# Calculated values of density and mean nearest-neighbour distance across crystals that contain cadmium

Below we give the density and mean nearest-neighbour distance for 9 crystals that contain cadmium, as calculated with PBEsol in Quantum ESPRESSO. The mean atomic mass column reflects the composition only and is not a result of the calculations.

```
crystal    structure  density (g/cm³)  mean nearest-neighbour distance (Å)  mean atomic mass (u)
CsCdN3O6          R3            3.955                               1.5286                  34.8
ScVCd2O6      P4/mmm            5.910                               2.0302                  41.7
ScCd2AsO6     P4/mmm            6.288                               2.0213                  44.1
MgCd3O4        P-43m            5.871                               2.0629                  53.2
Cd3Hg2S5       I-4m2            5.951                               2.5326                  89.9
Cd4CuRh         I422            9.383                               2.7016                 102.7
ZnCdTe2        I-42d            5.802                               2.6793                 108.2
Cd4Te3Se       P-4m2            5.779                               2.7552                 113.9
BaCdBiF       P4/nmm            7.630                               2.8297                 119.4
```

The mean nearest-neighbour distance and the mean atomic mass follow a common trend: where the mean nearest-neighbour distance is larger, the mean atomic mass is usually higher too. The trend does not hold for ScVCd2O6 and ScCd2AsO6. Although the mean nearest-neighbour distance of ScVCd2O6 is larger (2.0302 Å against 2.0213 Å), its mean atomic mass is lower (41.7 u against 44.1 u). With 2.8297 Å, BaCdBiF reaches the largest mean nearest-neighbour distance of the set. CsCdN3O6 marks the other end with 1.5286 Å.